The data cover 9 point defects in crystals that contain oxygen. Their defect formation energy and outward shift of the neighbours were computed in Quantum ESPRESSO 7.5 at the LDA level.

| crystal | crystal structure | defect | defect formation energy (eV) | mean outward shift of neighbours (Å) |
|---|---|---|---|---|
| MgZnO2 | R-3m | Mg-on-Zn antisite, cell of 28 atoms | −3.0 | −0.02 |
| Mg2ZnO3 | P-3m1 | Mg-on-Zn antisite, +1.2% biaxial strain in the (0001) plane, cell of 24 atoms | −3.0 | −0.02 |
| ZnCdO2 | P-4m2 | Zn-on-Cd antisite, cell of 32 atoms | −1.0 | −0.18 |
| RhIr3O8 | Cmmm | Ir vacancy (site 2 of 2), cell of 23 atoms | 4.2 | 0.08 |
| TiIrRu2O8 | Cmm2 | Ru vacancy (site 1 of 2), cell of 23 atoms | 4.2 | 0.14 |
| MgZn3Cd2O6 | P3m1 | Cd vacancy (site 2 of 2), cell of 35 atoms | 4.7 | 0.01 |
| Mg3Zn5O8 | Amm2 | Mg vacancy (site 2 of 2), cell of 31 atoms | 8.7 | 0.22 |
| NbBO4 | I4_1/amd | B vacancy, cell of 35 atoms | 11.7 | 0.06 |
| La2Si3O9 | P6_3/m | La vacancy, cell of 27 atoms | 15.8 | 0.25 |

The outward shift of the neighbours and the defect formation energy tend to rise together. Where the outward shift of the neighbours is larger, the defect formation energy is mostly higher too. Against the trend, the defect formation energy of the Ru vacancy in TiIrRu2O8 is lower than that of the B vacancy in NbBO4, at 4.2 eV against 11.7 eV. This holds although the outward shift of the neighbours of the Ru vacancy in TiIrRu2O8 is larger, at 0.14 Å against 0.06 Å. Split the table by whether the crystals contain zinc. The 5 that do have a mean defect formation energy of 1.3 eV. The others average 9.0 eV. Only neutral defects are considered. Their energies assume exchange of atoms with the pure elements.